Minimum direct gaps for a set of crystals that contain hafnium: calculated values

Calculations with LDA in FLEUR MaX-R8.1 were carried out for 11 crystals that contain hafnium. The table gives the resulting minimum direct gaps. The geometries were taken from an earlier relaxation carried out with r2SCAN+D3(BJ). The mean atomic mass requires no calculation of the crystal, as it is fixed by the chemical formula.

| crystal | structure | minimum direct gap (eV) | mean atomic mass (u) |
|---|---|---|---|
| HfSe2 | R-3m | 1.3 | 112.14 |
| HfSe2 | CdI2 type | 1.3 | 112.14 |
| ZrHf4Se10 | P-3m1 | 1.0 | 106.33 |
| HfSeS | P2/m | 0.6 | 96.51 |
| HfSeS | C2/m | 0.5 | 96.51 |
| HfSnSe2S2 | P3m1 | 1.2 | 86.54 |
| HfS2 | CdI2 type | 1.7 | 80.87 |
| HfSnS4 | P-3m1 | 1.5 | 70.91 |
| HfSnS4 | P3m1 | 1.6 | 70.91 |
| ZrHfS4 | P-3m1 | 1.4 | 66.33 |
| HfTiS4 | P-3m1 | 0.4 | 59.10 |

In this table, the minimum direct gap shows no clear dependence on the mean atomic mass. Of the crystals in the table, HfS2 has the largest minimum direct gap at 1.7 eV, and HfTiS4 the smallest at 0.4 eV.